Computed mean nearest-neighbour distance and minimum direct gap for crystals that contain nitrogen

This table covers 6 crystals that contain nitrogen. Its columns give the mean nearest-neighbour distance and minimum direct gap, computed with r2SCAN+rVV10 using the unnamed plane-wave code. The mean atomic mass is the exception among the columns. It follows from the formula alone.

| crystal | structure | mean nearest-neighbour distance (Å) | minimum direct gap (eV) | mean atomic mass (u) |
|---|---|---|---|---|
| Sc4BN5 | C2/m | 2.0737 | 1.318 | 26.1 |
| Na3V6N11 | P4bm | 1.9044 | 1.392 | 26.4 |
| AlIn6N7 | C2/m | 2.2071 | 1.605 | 58.1 |
| Sc4GaN5 | C2/m | 2.2012 | 1.639 | 32.0 |
| Sc4InN5 | C2/m | 2.2217 | 1.651 | 36.5 |
| Sc4AlN5 | C2/m | 2.1727 | 1.695 | 27.7 |

Put the mean atomic mass next to the mean nearest-neighbour distance. Where the mean atomic mass is higher, the mean nearest-neighbour distance is mostly larger as well. Not every pair follows this. For Na3V6N11, the mean atomic mass is 26.4 u, above the 26.1 u of Sc4BN5. But the mean nearest-neighbour distance of Na3V6N11 is 1.9044 Å, which is smaller than the 2.0737 Å of Sc4BN5.